The mean nearest-neighbour distance and work function of 12 films with (110) faces were calculated with PBEsol in VASP 6.6.1, and the results are collected in the following table.

| crystal | crystal structure | film | mean nearest-neighbour distance (Å) | work function (eV) |
|---|---|---|---|---|
| FeNi(110) | P4/mmm | 5.3 Å | 2.4421 | 4.76 |
| LiCdPtSn(110) | F-43m | 6.9 Å | 2.7752 | 4.25 |
| Li2InNi(110) | F-43m | 10.8 Å | 2.5676 | 3.86 |
| PdRh(110) | – | 8 Å, Pd at the surface | 2.6437 | 5.21 |
| Al3CuRu(110) | I4mm | 6.6 Å | 2.5412 | 4.62 |
| Cu(110) | fcc | 7.5 Å | 2.4598 | 4.56 |
| ZnO(110) | rock salt | 9.1 Å | 2.0461 | 5.23 |
| AlCo2Ru(110) | – | 8 Å, Ru at the surface | 2.4449 | 5.34 |
| MnCo2Ge(110) | Heusler | 6.0 Å | 2.3851 | 4.74 |
| AlInCu2(110) | – | 8 Å, In at the surface | 2.5590 | 4.13 |
| AlNi(110) | CsCl type | 16.2 Å | 2.4530 | 4.84 |
| Ac3La2(110) | – | 10 Å, La at the surface | 3.6409 | 2.98 |

The work function ranges from 2.98 eV for Ac3La2(110) to 5.34 eV for AlCo2Ru(110). A larger work function is, for most entries, accompanied by a smaller mean nearest-neighbour distance. This does not apply to every pair. PdRh(110) has a larger work function than Cu(110) (5.21 eV and 4.56 eV) and nevertheless a larger mean nearest-neighbour distance (2.6437 Å and 2.4598 Å).